### Crystals that contain strontium: effective hole mass and band gap

For 14 crystals that contain strontium, the effective hole mass and band gap were calculated with r2SCAN in VASP 6.6.1, and the results are collected below. The geometries were taken from an earlier relaxation with PBEsol, a method different from the one used here.

\begin{tabular}{lrr}
\hline
crystal & hole mass (mₑ) & band gap (eV) \\
\hline
Sr2NbInO6 (P4/mmm) & 0.630 & 0.4 \\
Sr2NbGaN4 (P4mm) & 0.729 & 0.7 \\
SrHf2PbSe6 (Amm2) & 0.286 & 0.8 \\
Sr2SeSO2 (R3m) & 0.972 & 0.9 \\
SrPbO2 (Pma2) & 0.327 & 1.6 \\
SrTaPbBiO6 (Amm2) & 0.657 & 1.7 \\
BaSrTe2O6 (Pm) & 0.653 & 2.4 \\
SrTiSnPbO6 (Pmmm) & 0.605 & 3.1 \\
Sr3HfTiSnO9 (Amm2) & 1.287 & 3.3 \\
Sr3LiAsO6 (R-3c) & 2.031 & 3.6 \\
Sr6Li2SbAsO12 (R-3) & 2.112 & 3.8 \\
SrMoO4 (I4\_1/a) & 2.469 & 4.1 \\
BaSrHf2O6 (Cmmm) & 1.227 & 4.2 \\
Sr2HfSnO6 (P4/m) & 1.138 & 4.2 \\
\hline
\end{tabular}

The largest effective hole mass belongs to SrMoO4 (2.469 mₑ) and the smallest to SrHf2PbSe6 (0.286 mₑ). Crystals with a larger band gap tend to have a larger effective hole mass as well. Not every pair fits, however. Compared with Sr2NbGaN4, SrTiSnPbO6 has the larger band gap, 3.1 eV against 0.7 eV, and still its effective hole mass of 0.605 mₑ is smaller than the 0.729 mₑ of Sr2NbGaN4.